Density of states near the Fermi level and change in volume per atom for a set of point defects in crystals that contain lead

Calculations with PBE, performed in CP2K 2026.2, provide the density of states near the Fermi level and change in volume per atom of the 8 point defects in crystals that contain lead gathered in the following table.

```
crystal,crystal structure,defect,DOS within 0.4 eV of the Fermi level (states/eV per atom),change in volume (%)
Zr3Hf2Pb,P-6m2,16.7% Ti,0.96,-2.1
PdPb2,I4/mcm,"Au-doped, cell of 24 atoms",0.47,1.3
Si3Pb,R3m,16.7% As,0.38,3.4
Ge7Pb,P3m1,"P-doped, cell of 32 atoms",0.20,-0.1
CdPbTe2,R-3m,14.3% Bi,0.18,1.5
SiGe2Pb,R3m,"Al-doped, cell of 28 atoms",0.17,0.2
Si5Ge6Pb,P3m1,20% Ga,0.16,1.2
Si2Ge3Pb,Cm,12.5% Al,0.15,0.4
```

There is no evident connection here between the density of states near the Fermi level and the change in volume per atom.